Table of basal-plane lattice thermal conductivity at 300 K and minimum direct gap for crystals of space group R3m

Calculated with PBEsol in the unnamed code, the basal-plane lattice thermal conductivity at 300 K and minimum direct gap of 10 crystals of space group R3m are set out below.

| crystal | basal-plane lattice thermal conductivity at 300 K (W/(m K)) | minimum direct gap (eV) |
|---|---|---|
| HfGe2N4 | 4.7 | 1.0 |
| Mg2Cd3Te5 | 5.1 | 1.1 |
| Zn5Te2Se3 | 10.8 | 0.5 |
| AlGa4As2P3 | 31.9 | 1.1 |
| Al3GaSb4 | 32.8 | 0.6 |
| GaIn6P7 | 35.4 | 0.5 |
| Si3Ge5 | 39.3 | 0.5 |
| Ge2SiN4 | 42.3 | 1.9 |
| Ga3In2N5 | 65.0 | 0.2 |
| GaN | 170.5 | 1.8 |

At 170.5 W/(m K), the basal-plane lattice thermal conductivity at 300 K of GaN is the highest in the table. The basal-plane lattice thermal conductivity at 300 K of HfGe2N4, at 4.7 W/(m K), is the lowest. There is no evident connection here between minimum direct gap and basal-plane lattice thermal conductivity at 300 K. For the 5 crystals that contain gallium, the basal-plane lattice thermal conductivity at 300 K averages 67.1 W/(m K). The remaining entries average 20.4 W/(m K).